For 6 crystals of four elements, the shear modulus, bulk modulus and static permittivity were calculated with PBE+D3(BJ) in Quantum ESPRESSO 7.5 and collected in the table below.

```
crystal     structure  shear modulus (GPa)  bulk modulus (GPa)  static relative permittivity
BiSbI3Cl3          P3                    6                  10                          17.0
InSbI3Cl3          P3                    6                  11                          14.7
Al2Se2BrCl       Pmm2                   24                  30                          14.4
AlB2PN2            Cm                   50                  80                           9.8
AlBPN             R3m                  120                 172                           9.6
Ca2H2BrCl        P4mm                   24                  37                           9.4
```

No crystal in the table exceeded BiSbI3Cl3 in static permittivity, which came to 17.0, and none fell below Ca2H2BrCl, at 9.4. Crystals with a higher static permittivity tended to have a lower bulk modulus. Not every crystal followed this tendency. AlB2PN2, with a static permittivity of 9.8, had a higher static permittivity than Ca2H2BrCl (9.4), yet its bulk modulus of 80 GPa was higher than the 37 GPa of Ca2H2BrCl.